Calculated band gap and volume per atom of crystals that contain nitrogen

The table holds band gap and volume per atom for 12 crystals that contain nitrogen. The values come from PBE+D3 calculations run in CP2K.

| crystal | structure | band gap (eV) | volume per atom (Å³) |
|---|---|---|---|
| La5PN4 | C2/m | 0.00 | 20.303 |
| Al2In4Sb3N3 | P3m1 | 0.00 | 22.895 |
| ZnSnN2 | P3m1 | 0.00 | 14.119 |
| Al2InP2N | I-4m2 | 0.28 | 17.841 |
| Al5GaAsPN4 | P3 | 0.59 | 13.855 |
| ZnSiN2 | R3m | 0.79 | 10.648 |
| B3PN2 | Imm2 | 0.82 | 7.717 |
| MgGeSn2N4 | C2 | 0.83 | 15.249 |
| AlGaIn2N4 | I-4 | 0.93 | 13.316 |
| Ge3N4 | P6_3/m | 1.89 | 12.730 |
| GaAlN2 | P3m1 | 2.79 | 11.095 |
| AlN | zinc blende | 3.32 | 10.468 |

Of all entries, Al2In4Sb3N3 has the largest volume per atom, at 22.895 Å³, and B3PN2 the smallest, at 7.717 Å³. The tendency is clear but not strict: a larger volume per atom usually means a smaller band gap. An exception: AlGaIn2N4, with volume per atom 13.316 Å³, has a band gap of 0.93 eV, while ZnSiN2, with volume per atom 10.648 Å³, has 0.79 eV. So AlGaIn2N4 has the larger volume per atom, but its band gap is larger. ZnSiN2 and AlN have nearly the same volume per atom (10.648 Å³ and 10.468 Å³) but clearly different band gap (0.79 eV and 3.32 eV). Mean volume per atom: 18.017 Å³ for the 3 crystals that contain indium, 12.909 Å³ for the rest.

Remark: PBE+D3 usually underestimates band gaps compared with measurement.